Listed below are 8 point defects in crystals that contain selenium with their change in volume per atom and distance to the site's neighbours, each worked out in MACE with MACE-MPA-0+D3(BJ).

| crystal | crystal structure | defect | change in volume (%) | mean distance to neighbours (Å) |
|---|---|---|---|---|
| WMoSeS3 | P3m1 | Sb-doped, cell of 24 atoms | 1.4 | 2.7299 |
| W4Se7S | P3m1 | Ga-doped, cell of 36 atoms | 0.3 | 2.5413 |
| Ga8Te3Se5 | P3m1 | 20% Sb | 1.9 | 2.6453 |
| Ga2SeS | P-6m2 | Si-doped, cell of 32 atoms | −0.5 | 2.2912 |
| W2Mo2SeS7 | P3m1 | Te-doped, cell of 48 atoms | 1.0 | 2.7003 |
| GaTlSeS | P3m1 | Sb-doped, cell of 32 atoms | 0.7 | 2.6723 |
| MoSe2 | P6_3/mmc | As-doped, cell of 24 atoms | −0.6 | 2.5464 |
| Sn4Se5S3 | Cm | 25% Bi | 1.6 | 2.8453 |

A larger distance to the site's neighbours mostly goes with a larger change in volume per atom here, although the trend is not strict. Not every crystal fits, though. Sb-doped WMoSeS3 has a larger distance to the site's neighbours than Ga8Te3Se5 with 20% Sb (2.7299 Å against 2.6453 Å), yet a smaller change in volume per atom (1.4 % against 1.9 %). Of all the crystals in the table, Sn4Se5S3 with 25% Bi has the largest distance to the site's neighbours at 2.8453 Å, while Si-doped Ga2SeS has the smallest distance to the site's neighbours at 2.2912 Å.